# Data set of crystals of space group P-3m1 with effective hole mass and minimum direct gap

Listed below are the effective hole mass and minimum direct gap of 11 crystals of space group P-3m1, as calculated with PBEsol in GPAW. Before these calculations, the crystal structures had been relaxed with PBE. No calculation is needed for the mean atomic mass, which follows from the formula alone.

| crystal | hole mass (mₑ) | mean atomic mass (u) | minimum direct gap (eV) |
|---|---|---|---|
| AlInCu2S4 | 0.75 | 49.64 | 1.46 |
| LaYAl2O6 | 1.68 | 37.78 | 3.54 |
| LaScAl2O6 | 1.68 | 33.38 | 3.78 |
| CsAg3O2 | 0.74 | 81.42 | 1.45 |
| Mg2GeO4 | 4.24 | 26.46 | 3.28 |
| CsInI2 | 1.24 | 125.38 | 2.46 |
| TiSiO4 | 1.14 | 23.32 | 3.25 |
| Sc2GaInO6 | 0.65 | 37.04 | 1.91 |
| CeAg2As2 | 0.84 | 101.14 | 0.49 |
| LaAl2BiO6 | 1.96 | 49.78 | 2.40 |
| BaCd2P2 | 0.14 | 84.82 | 0.60 |

Crystals with a larger minimum direct gap mostly have a larger effective hole mass as well, though the rule does not hold for every pair. One exception is Sc2GaInO6: its minimum direct gap is larger than that of CeAg2As2 (1.91 eV against 0.49 eV), yet its effective hole mass is smaller, at 0.65 mₑ against 0.84 mₑ. LaScAl2O6 and Mg2GeO4 form a further exception. The minimum direct gap of LaScAl2O6, 3.78 eV, is larger than the 3.28 eV of Mg2GeO4, whereas the effective hole mass of LaScAl2O6, 1.68 mₑ, is smaller than the 4.24 mₑ of Mg2GeO4. The 7 crystals that contain oxygen have a mean minimum direct gap of 2.80 eV. For the others, the mean is 1.25 eV. Of all entries, LaScAl2O6 has the largest minimum direct gap (3.78 eV) and CeAg2As2 the smallest (0.49 eV). Mg2GeO4 and TiSiO4 have nearly the same minimum direct gap (3.28 eV and 3.25 eV) but clearly different effective hole mass: 4.24 mₑ against 1.14 mₑ.